### Gap between filled and empty levels and outward shift of the neighbours of oxygen vacancies

For 20 oxygen vacancies, gap between filled and empty levels and outward shift of the neighbours were calculated with PBEsol using VASP. The results are given below.

```
crystal,crystal structure,defect,gap between filled and empty levels (eV),mean outward shift of neighbours (Å)
Mg2P2O7,C2/m,"O vacancy (site 2 of 3), cell of 32 atoms",5.09,-0.429
In2SiGeO7,Cm,"O vacancy (site 3 of 5), cell of 32 atoms",2.37,-0.369
K2SnO3,Pnma,"O vacancy (next to 1 Sn), cell of 23 atoms",1.72,-0.214
NaMgBO3,C2/c,"O vacancy (5-fold site), cell of 35 atoms",2.73,-0.180
LiGaSiO4,C2/m,"O vacancy (4-fold site), cell of 27 atoms",2.56,-0.167
Ta2O5,C2/c,"O vacancy (site 1 of 3), cell of 27 atoms",0.95,-0.145
MgZn3O4,Pm,"O vacancy (site 4 of 4), cell of 31 atoms",2.04,-0.141
ZnCr2O4,spinel,"O vacancy, cell of 27 atoms",0.72,-0.119
Mg2ZnO3,Cc,"O vacancy (site 3 of 3), cell of 35 atoms",1.95,-0.102
GeSnO4,Cmmm,"O vacancy (next to 1 Ge and 2 Sn), cell of 23 atoms",1.42,-0.099
PtO2,Pnnm,"O vacancy, cell of 23 atoms",0.31,-0.086
Zn3CdSn2O8,Imm2,"O vacancy (next to 1 Cd, 1 Sn and 2 Zn), cell of 27 atoms",0.74,-0.084
NaRhO2,R-3m,"O vacancy, −3% biaxial strain in the (0001) plane, cell of 27 atoms",1.16,-0.083
Ti3Zn2O8,R-3m,"O vacancy (4-fold site), cell of 25 atoms",0.86,-0.077
ZnO,I4/mmm,"O vacancy, −0.8% biaxial strain in the (001) plane, cell of 31 atoms",1.33,-0.076
In2O3,Ia-3,"O vacancy, cell of 39 atoms",0.83,0.001
Be5SO4,R3m,"O vacancy (site 3 of 4), cell of 39 atoms",0.68,0.007
WO3,P2_1/c,"O vacancy (site 3 of 6), cell of 31 atoms",0.00,0.034
SrTiO3,I4/mcm,"O vacancy (6-fold site), cell of 39 atoms",0.00,0.139
La2ReO5,P4/n,"O vacancy (site 3 of 4), cell of 31 atoms",0.00,0.192
```

For the subset of 4 crystals that contain magnesium, the average gap between filled and empty levels is 2.95 eV. The complementary subset averages 0.98 eV. Outward shift of the neighbours and gap between filled and empty levels tend to move in opposite directions in this table. The O vacancy in ZnO and the O vacancy in ZnCr2O4 deviate from this tendency. The O vacancy in ZnO has the larger outward shift of the neighbours of the two (−0.076 Å against −0.119 Å), yet its gap between filled and empty levels is larger than that of the O vacancy in ZnCr2O4 (1.33 eV against 0.72 eV). Another exception occurs for the O vacancy in In2O3 relative to the O vacancy in PtO2. Outward shift of the neighbours: 0.001 Å for the O vacancy in In2O3, −0.086 Å for the O vacancy in PtO2, so the outward shift of the neighbours of the O vacancy in In2O3 is larger. Gap between filled and empty levels: 0.83 eV for the O vacancy in In2O3, 0.31 eV for the O vacancy in PtO2, so the gap between filled and empty levels of the O vacancy in In2O3 is larger.